We calculate the volume per atom and band gap of 9 crystals that contain nitrogen with LDA in GPAW, and the following table reports the results.

<table>
<tr><th>crystal</th><th>volume per atom (Å³)</th><th>band gap (eV)</th></tr>
<tr><td>Sn2PN3 (P2_1)</td><td>13.174</td><td>0.000</td></tr>
<tr><td>ScTiN2 (P4/mmm)</td><td>9.862</td><td>0.000</td></tr>
<tr><td>ScAlInN3 (P3m1)</td><td>10.390</td><td>1.624</td></tr>
<tr><td>InBSbN (R3m)</td><td>16.504</td><td>0.000</td></tr>
<tr><td>In2AsN (P-4m2)</td><td>20.392</td><td>0.000</td></tr>
<tr><td>TaN (WC type)</td><td>10.404</td><td>0.000</td></tr>
<tr><td>Al2GaInN4 (P-42m)</td><td>11.643</td><td>2.075</td></tr>
<tr><td>InN (WC type)</td><td>12.601</td><td>0.000</td></tr>
<tr><td>SrCaZnN2 (Cmcm)</td><td>16.591</td><td>0.897</td></tr>
</table>

In2AsN shows the largest volume per atom in the table (20.392 Å³), while ScTiN2 shows the smallest (9.862 Å³). In this table the volume per atom and the band gap show no clear relation.